Calculations with PBE in SIESTA yield the lattice parameter c and mean nearest-neighbour distance of 8 crystals of the NiAs type, which the table collects.

| crystal | c (Å) | mean nearest-neighbour distance (Å) |
|---|---|---|
| NiAs | 5.069 | 2.47 |
| LiAu | 5.518 | 2.66 |
| IrSn | 5.658 | 2.73 |
| MnSe | 6.223 | 2.69 |
| TiSi | 6.595 | 2.59 |
| HfSi | 6.662 | 2.72 |
| ZrSi | 6.841 | 2.75 |
| GaBi | 7.659 | 3.03 |

A larger mean nearest-neighbour distance is, for the most part, accompanied by a larger lattice parameter c. The tendency does not hold for IrSn and TiSi. Although IrSn has a larger mean nearest-neighbour distance (2.73 Å, compared with 2.59 Å), its lattice parameter c is smaller: 5.658 Å against 6.595 Å. Of the crystals in the table, GaBi has the largest mean nearest-neighbour distance, 3.03 Å, and NiAs the smallest mean nearest-neighbour distance, 2.47 Å. For IrSn and ZrSi, the mean nearest-neighbour distance is almost the same (2.73 Å and 2.75 Å), while the lattice parameter c is 5.658 Å for the first and 6.841 Å for the second. For TiSi 2.59 Å, ZrSi 2.75 Å, HfSi 2.72 Å, the mean nearest-neighbour distance does not move steadily up or down as the changing element descends the group.